We computed the band gap, bulk modulus and mean nearest-neighbour distance of 7 crystals of space group P-43m with vdW-DF-cx in SIESTA 5.4.2. The values are listed below. No calculation is needed for the mean atomic mass, which follows from the formula.

```
crystal   band gap (eV)  bulk modulus (GPa)  mean nearest-neighbour distance (Å)  mean atomic mass (u)
InB3N4             3.39               268.0                                1.714                    25
Ga4AsN3            0.00               118.8                                2.077                    49
Ga4SbN3            0.00               107.1                                2.129                    55
Zn4TeSe3           1.10                59.2                                2.510                    78
InB3Sb4            0.00                77.9                                2.410                    79
Zn4Te3Se           1.09                56.2                                2.569                    90
Cd4Te3Se           0.64                47.0                                2.716                   114
```

Ranking the crystals by mean nearest-neighbour distance gives exactly the reverse of their order by bulk modulus. At the two ends of the range in bulk modulus are InB3N4, with 268.0 GPa, and Cd4Te3Se, with 47.0 GPa. For the 3 crystals that contain nitrogen, the mean bulk modulus comes to 164.6 GPa. The other crystals give a mean of 60.1 GPa.